Here you find calculated outward shift of the neighbours and maximum shift of a host atom for 6 point defects in crystals that contain aluminium. The method is PET-OMAD-S, and the program is UPET 0.3.1.

<table>
<tr><th>crystal</th><th>crystal structure</th><th>defect</th><th>mean outward shift of neighbours (Å)</th><th>max. shift of a host atom (Å)</th></tr>
<tr><td>Al2Mo</td><td>P4/mmm</td><td>Mo vacancy, +0.75% biaxial strain in the (001) plane, cell of 47 atoms</td><td>0.0</td><td>0.08</td></tr>
<tr><td>Al4Ni3</td><td>C2/m</td><td>Ni vacancy (8-fold site), cell of 34 atoms</td><td>0.0</td><td>0.12</td></tr>
<tr><td>ZrAl3</td><td>I4/mmm</td><td>Zr vacancy, cell of 31 atoms</td><td>−0.1</td><td>0.14</td></tr>
<tr><td>SrCaZr2Al8</td><td>R3m</td><td>Al-on-Zr antisite (next to 12 Al, 1 Sr and 3 Zr), cell of 36 atoms</td><td>0.0</td><td>0.17</td></tr>
<tr><td>GaAlP2</td><td>P4/mmm</td><td>Al-on-P antisite (next to 4 Al and 2 Ga), cell of 32 atoms</td><td>0.2</td><td>0.18</td></tr>
<tr><td>AlGaAsN</td><td>P3m1</td><td>Al vacancy (next to 1 N), cell of 31 atoms</td><td>0.4</td><td>0.38</td></tr>
</table>

The Al vacancy in AlGaAsN has the largest maximum shift of a host atom in the table, with 0.38 Å. The Mo vacancy in Al2Mo has the smallest maximum shift of a host atom, with 0.08 Å. As a rule, a larger maximum shift of a host atom comes with a larger outward shift of the neighbours. There may be exceptions. Not all crystals follow it. The Zr vacancy in ZrAl3 has a larger maximum shift of a host atom than the Mo vacancy in Al2Mo, 0.14 Å versus 0.08 Å. Its outward shift of the neighbours, however, is smaller: −0.1 Å versus 0.0 Å.